Volume per atom and density of states near the Fermi level for a set of crystals that contain indium

For 7 crystals that contain indium we calculated the volume per atom and density of states near the Fermi level with vdW-DF-C09, running SIESTA, and the results are summarised below. Unlike the other columns, the mean atomic mass comes straight from the formula rather than from the calculations.

<table>
<tr><th>crystal</th><th>structure</th><th>mean atomic mass (u)</th><th>volume per atom (Å³)</th><th>DOS within 0.2 eV of the Fermi level (states/eV per atom)</th></tr>
<tr><td>In2Te3</td><td>R-3m</td><td>122.49</td><td>30.6</td><td>0.277</td></tr>
<tr><td>InAg7AuSn</td><td>Pm</td><td>118.56</td><td>18.2</td><td>0.300</td></tr>
<tr><td>In2Pd3</td><td>R-3m</td><td>109.78</td><td>17.1</td><td>0.389</td></tr>
<tr><td>In2CuAg4Pd</td><td>Pmm2</td><td>103.89</td><td>17.0</td><td>0.316</td></tr>
<tr><td>InNi2Sn</td><td>Heusler</td><td>87.73</td><td>15.4</td><td>0.325</td></tr>
<tr><td>In2AsN</td><td>R3m</td><td>79.64</td><td>21.9</td><td>0.184</td></tr>
<tr><td>GaIn3SbN3</td><td>Pm</td><td>72.25</td><td>19.2</td><td>0.208</td></tr>
</table>

The largest volume per atom belongs to In2Te3 (30.6 Å³), the smallest volume per atom to InNi2Sn (15.4 Å³). The volume per atom generally runs against the density of states near the Fermi level: where one is higher, the other is usually smaller. Compare In2Te3 and In2AsN: 0.277 states/eV per atom against 0.184 states/eV per atom for the density of states near the Fermi level, but 30.6 Å³ against 21.9 Å³ for the volume per atom, so the volume per atom of In2Te3 is larger despite its higher density of states near the Fermi level.